Crystals that contain indium: minimum optical phonon frequency and elastic constant C13

Listed below are 8 crystals that contain indium together with their minimum optical phonon frequency and elastic constant C13, as calculated in the unnamed code at the r2SCAN level.

```
crystal   structure  min. optical phonon at Γ (cm⁻¹)  C13 (GPa)
In2CuAu       P-3m1                             91.7       70.2
Al5InP6        P31m                             91.1       42.8
InN        wurtzite                             86.9       90.8
In2SbP         R-3m                             77.4       45.8
ZnIn2Se4        I-4                             67.5       26.6
Ti2InB     P6_3/mmc                             62.5       50.3
ScInTe2        R-3m                             48.9       21.2
InAg2Au       P-3m1                             46.7       79.2
```

The highest elastic constant C13 in the table belongs to InN, at 90.8 GPa, and the lowest to ScInTe2, at 21.2 GPa. Across the table, the minimum optical phonon frequency does not follow the elastic constant C13 in any clear way.